Survey of net spin moments per atom in crystals that contain tin

Using VASP 6.6.1 with rev-vdW-DF2, we computed the net spin moments per atom for a set of 12 crystals that contain tin, listed in the table that follows. The column with the mean atomic mass needs no calculation, since it follows from the chemical formula.

| crystal | structure | mean atomic mass (u) | net moment per atom (μB) |
|---|---|---|---|
| CuSnH12N2O6 | P-1 | 14.47 | 0.045 |
| MnSnP2S6 | C2 | 42.80 | 0.500 |
| CoSnO3 | R-3 | 45.13 | 0.000 |
| NbFeSn2O6 | Pmm2 | 48.22 | 0.500 |
| NiSnCl6 | R3 | 48.76 | 0.250 |
| VSnSe2S2 | P3m1 | 65.29 | 0.174 |
| ReSnS4 | P3m1 | 72.19 | 0.137 |
| V3SnSe8 | P-3m1 | 75.28 | 0.249 |
| TiVSnSe6 | P3m1 | 76.82 | 0.120 |
| FeRu2Sn | Heusler | 94.17 | 1.027 |
| ReSnSe4 | P3m1 | 103.47 | 0.146 |
| VSnBiTe4 | R3m | 127.00 | 0.301 |

FeRu2Sn stands out with the largest net spin moment per atom in the table (1.027 μB), and CoSnO3 has the smallest net spin moment per atom (0.000 μB). Across this set, knowing the net spin moment per atom of a crystal says little about its mean atomic mass.